# Calculated mean nearest-neighbour distance and surface energy of films with (111) faces

With PET-OMAD-S in UPET, the mean nearest-neighbour distance and surface energy were calculated for 14 films with (111) faces. The table collects the results.

| crystal | crystal structure | film | mean nearest-neighbour distance (Å) | surface energy (J/m²) |
|---|---|---|---|---|
| Al2Pt(111) | antifluorite | 6.8 Å | 2.491 | 1.202 |
| LiZn(111) | Fd-3m | 7.0 Å | 2.528 | 0.750 |
| Li2Se(111) | antifluorite | 17.4 Å | 2.557 | 0.327 |
| Ga2Au(111) | antifluorite | 7.0 Å | 2.608 | 0.648 |
| TiPt3(111) | Cu3Au type | 11.3 Å | 2.668 | 1.808 |
| Ta(111) | bcc | 6.6 Å | 2.696 | 2.925 |
| Ti3Sn(111) | Cu3Au type | 4.8 Å | 2.733 | 1.496 |
| Pt(111) | fcc | 18.1 Å | 2.762 | 1.593 |
| HgPt3(111) | Cu3Au type | 11.5 Å | 2.775 | 1.172 |
| Ti3Au(111) | Cu3Au type | 13.9 Å | 2.819 | 1.883 |
| Ag(111) | fcc | 11.7 Å | 2.854 | 0.985 |
| MgAg3(111) | Cu3Au type | 9.4 Å | 2.854 | 0.955 |
| Ca2Si(111) | antifluorite | 8.3 Å | 3.063 | 0.484 |
| Sc3Sn(111) | Cu3Au type | 7.7 Å | 3.105 | 1.190 |

Sorting the entries by surface energy does not put them in any recognisable order of mean nearest-neighbour distance. Of all entries, Ta(111) has the highest surface energy (2.925 J/m²) and Li2Se(111) the lowest (0.327 J/m²).